## On the bulk moduli of crystals that contain molybdenum

We consider here 14 crystals that contain molybdenum, whose bulk moduli were computed with PET-OMAD-S in UPET 0.3.1 and are listed in the table that follows. The mean atomic mass depends only on the formula and is therefore not a calculated quantity.

| crystal | structure | mean atomic mass (u) | bulk modulus (GPa) |
|---|---|---|---|
| Re6WMo | P-6m2 | 174.63 | 313.88 |
| W5Mo4 | P-3m1 | 144.78 | 280.59 |
| NbW2Mo | Imm2 | 139.13 | 249.53 |
| ZnAlRe2Mo2 | Cm | 109.45 | 217.84 |
| ZrMo2 | cubic Laves | 94.37 | 176.62 |
| Ru3MoGe4 | R3 | 86.21 | 181.43 |
| ZrW2MoN4 | P2/m | 76.36 | 326.88 |
| ZrMoSiGe | P4/mmm | 71.97 | 152.55 |
| Rb2MoO4 | spinel | 47.27 | 34.89 |
| CaMo2PbO8 | I-4 | 47.26 | 73.10 |
| WMoO6 | P6/mmm | 46.97 | 170.82 |
| ZrMoO4F2 | Pmmm | 36.15 | 140.73 |
| Cr2MoO9 | Cmmm | 28.66 | 165.92 |
| Li6MoSiO8 | Pm | 18.35 | 63.42 |

- The bulk modulus and the mean atomic mass broadly rise together: where the one is higher, the other is usually higher as well.
- The tendency does not hold for Cr2MoO9 and Rb2MoO4. Although the bulk modulus of Cr2MoO9 is higher (165.92 GPa as against 34.89 GPa), its mean atomic mass of 28.66 u is lower than the 47.27 u of Rb2MoO4.
- The tendency is also broken by ZrW2MoN4 and NbW2Mo. Of the two, ZrW2MoN4 has the higher bulk modulus, 326.88 GPa as against 249.53 GPa, while its mean atomic mass (76.36 u) is nonetheless lower than that of NbW2Mo (139.13 u).
- A mean bulk modulus of 268.34 GPa is found for the 5 crystals that contain tungsten, and one of 134.06 GPa for the remaining crystals.